## Crystals that contain antimony: shear modulus, Debye temperature and mean nearest-neighbour distance

The table below lists shear modulus, Debye temperature and mean nearest-neighbour distance for 6 crystals that contain antimony, all calculated with GFN1-xTB in tblite 0.8.0.

| crystal | structure | shear modulus (GPa) | elastic Debye temperature (K) | mean nearest-neighbour distance (Å) |
|---|---|---|---|---|
| Ga10SbAsP8 | Pm | 35.48 | 343 | 2.4471 |
| Ga4SbAsP2 | Amm2 | 30.97 | 298 | 2.4761 |
| Ga8Sb2As3P3 | Pm | 29.42 | 285 | 2.4778 |
| Ga3InSbP3 | R3m | 28.48 | 287 | 2.4699 |
| AlGa3SbAs3 | Cm | 26.38 | 265 | 2.4839 |
| Al3Ga3SbAs5 | P3m1 | 23.30 | 262 | 2.4545 |

Crystals with a higher Debye temperature tend to have a higher shear modulus as well. Compared with Ga8Sb2As3P3, Ga3InSbP3 has a higher Debye temperature, 287 K against 285 K. Even so, its shear modulus of 28.48 GPa is lower than that of Ga8Sb2As3P3, 29.42 GPa. Ga10SbAsP8 shows the highest shear modulus in the table (35.48 GPa), while Al3Ga3SbAs5 shows the lowest (23.30 GPa).